Data on crystals that contain oxygen: densities of states near the Fermi level

This table collects calculated densities of states near the Fermi level for 19 crystals that contain oxygen, obtained with PW91 as implemented in FLEUR. With PBEsol, the crystal structures had been relaxed prior to the calculations reported here. Mean atomic masses were obtained from the formulas, not from the calculations.

| crystal | structure | DOS within 0.2 eV of the Fermi level (states/eV per atom) | mean atomic mass (u) |
|---|---|---|---|
| VO2 | rutile | 0.49 | 27.6 |
| ScFeO3 | R3m | 0.54 | 29.8 |
| Mn3ZnO4 | R-3m | 0.42 | 36.8 |
| AlInO3 | cubic perovskite | 0.23 | 38.0 |
| ZrNbO4 | P4/mmm | 0.73 | 41.4 |
| NbO2 | rutile | 0.51 | 41.6 |
| RuO2 | rutile | 0.55 | 44.4 |
| ZnCdCu2O4 | P4/mmm | 0.49 | 46.1 |
| Sr2ZrRuO6 | P4/mmm | 0.36 | 46.4 |
| ReTcO6 | P4/mmm | 0.25 | 47.4 |
| La2TiFeO6 | P4/mmm | 0.40 | 47.8 |
| Sr2ScReO6 | Fm-3m | 0.42 | 50.2 |
| La2TiRuO6 | P4/mmm | 0.25 | 52.3 |
| TiBiO3 | cubic perovskite | 0.46 | 61.0 |
| TaAgO3 | cubic perovskite | 1.32 | 67.4 |
| ZrNbPb2O6 | P4/mmm | 0.33 | 69.5 |
| TaO2 | rutile | 0.40 | 71.0 |
| RuPbO3 | cubic perovskite | 0.54 | 71.3 |
| RuBiO3 | R3c | 0.62 | 71.6 |

The density of states near the Fermi level ranges from 0.23 states/eV per atom for AlInO3 to 1.32 states/eV per atom for TaAgO3. Between mean atomic mass and density of states near the Fermi level, the table shows no evident trend. Replacing one element by the next heavier member of its group does not move the density of states near the Fermi level consistently one way: VO2 0.49 states/eV per atom, NbO2 0.51 states/eV per atom, TaO2 0.40 states/eV per atom.